The table below lists the substitution energy, change in volume per atom, maximum gap near the Fermi level and distance to the site's neighbours of 15 silver-doped crystals, as calculated with r2SCAN in the unnamed plane-wave code.

```
crystal     crystal structure                                                                 defect  substitution energy (eV)  change in volume (%)  max. gap near the Fermi level (eV)  mean distance to neighbours (Å)
MgWO4                    P2/c                                             Ag-doped, cell of 24 atoms                      6.90                  3.51                                2.08                            2.219
LiNbO3                    R3c                                             Ag-doped, cell of 40 atoms                      4.14                  3.07                                2.81                            2.454
KZnF3        cubic perovskite                                             Ag-doped, cell of 40 atoms                      4.54                  2.96                                3.46                            2.169
Mg3Zn5O8                   Cm                                             Ag-doped, cell of 32 atoms                      4.23                  1.90                                1.36                            2.208
Cu3N                ReO3 type                                             Ag-doped, cell of 32 atoms                      0.82                  1.81                                0.25                            2.064
ZnSiN2                 Pna2_1                                             Ag-doped, cell of 32 atoms                      3.76                  1.78                                2.69                            2.221
TiZnO3                    R-3                                             Ag-doped, cell of 40 atoms                      3.98                  1.71                                2.41                            2.236
MgZnO2                  P-4m2                                             Ag-doped, cell of 32 atoms                      6.59                  1.63                                1.43                            2.194
InCuTe2                 I-42d                                             Ag-doped, cell of 32 atoms                      0.04                  1.48                                0.43                            2.762
MgCN2                    R-3m                                             Ag-doped, cell of 64 atoms                      5.52                  1.15                                3.64                            2.362
ZnSe                 wurtzite                                             Ag-doped, cell of 36 atoms                      2.21                  0.74                                1.70                            2.584
BaTiO3                   Amm2                                             Ag-doped, cell of 40 atoms                     11.37                  0.70                                1.88                            2.106
ZnGeP2                  I-42d                                             Ag-doped, cell of 40 atoms                      1.79                  0.56                                1.26                            2.431
Zn2HgTe2Se                 Cm  Ag-doped, +4.5% biaxial strain in the (10-10) plane, cell of 24 atoms                      0.67                 −1.38                                0.38                            2.699
ZnHg2Te3                   C2                                             Ag-doped, cell of 24 atoms                      0.59                 −3.10                                0.58                            2.721
```

The maximum gap near the Fermi level and the substitution energy generally rose together: a larger maximum gap near the Fermi level mostly went with a higher substitution energy. One exception was Ag-doped ZnSiN2, whose maximum gap near the Fermi level of 2.69 eV was larger than the 1.43 eV of Ag-doped MgZnO2, while its substitution energy, 3.76 eV, was lower than that of Ag-doped MgZnO2, 6.59 eV. The substitution energy ranged from 0.04 eV for Ag-doped InCuTe2 to 11.37 eV for Ag-doped BaTiO3. A mean substitution energy of 0.43 eV was found for the 3 crystals that contain tellurium, against 4.65 eV for the rest.